**Table of work function, surface energy and mean nearest-neighbour distance for films that contain zinc**

Below are the calculated work function, surface energy and mean nearest-neighbour distance of 8 films that contain zinc. All values come from PBEsol calculations in GPAW 26.7.0.

| crystal | crystal structure | film | work function (eV) | surface energy (J/m²) | mean nearest-neighbour distance (Å) |
|---|---|---|---|---|---|
| MgZn2CdO4(010) | Amm2 | 3.9 Å | 5.7 | 2.663 | 1.94 |
| Zn2C(001) | P4_2/mnm | 6.6 Å | 5.1 | 1.393 | 1.94 |
| ZnSnTeC(11-20) | R3m | 5.6 Å | 4.1 | −0.325 | 2.12 |
| ZnCo2Ge(110) | Heusler | 8.0 Å | 5.0 | 1.643 | 2.41 |
| MnZn(110) | CsCl type | 10.4 Å | 4.8 | 1.919 | 2.54 |
| Zn2PdPt(001) | Cmcm | 6.1 Å | 4.7 | 1.679 | 2.60 |
| TiZn3(111) | Cu3Au type | 11.1 Å | 3.9 | 1.647 | 2.68 |
| MgZn2(001) | C2/c | 12.1 Å | 3.8 | 0.582 | 2.72 |

As a tendency, the mean nearest-neighbour distance is smaller for the crystals with a larger work function. MnZn(110) and ZnSnTeC(11-20) run against this tendency. The work function is 4.8 eV for MnZn(110) and 4.1 eV for ZnSnTeC(11-20), but the mean nearest-neighbour distance of MnZn(110), 2.54 Å, is larger than that of ZnSnTeC(11-20), 2.12 Å. Of the crystals listed, MgZn2CdO4(010) has the largest work function (5.7 eV) and MgZn2(001) the smallest (3.8 eV).